Crystals of space group P312: lattice parameter a, effective electron mass and shear modulus

The lattice parameter a, effective electron mass and shear modulus shown below were not measured but calculated, with r2SCAN in the unnamed code, for 6 crystals of space group P312.

```
crystal,a (Å),electron mass (mₑ),shear modulus (GPa)
SrMnSO6,4.76,1.318,66
SrMnSeO6,4.90,0.881,59
SrMnTeO6,5.08,1.048,54
SrMnWO6,5.07,2.852,50
SrBiSbO6,5.43,0.467,43
BaNbSbO6,5.37,0.723,38
```

- In most cases, the crystal with the larger lattice parameter a of a pair is also the one whose shear modulus is lower, so one property tends to fall as the other rises.
- We should not expect the rule to hold for every pair. For SrMnTeO6 and SrMnWO6, the lattice parameter a values are 5.08 Å and 5.07 Å, so SrMnTeO6 has the larger one, but the shear modulus values are 54 GPa and 50 GPa, and the shear modulus of SrMnTeO6 is higher.
- The series SrMnSO6 66 GPa, SrMnSeO6 59 GPa, SrMnTeO6 54 GPa replaces one element by the next one down its group, and the shear modulus decreases with each replacement.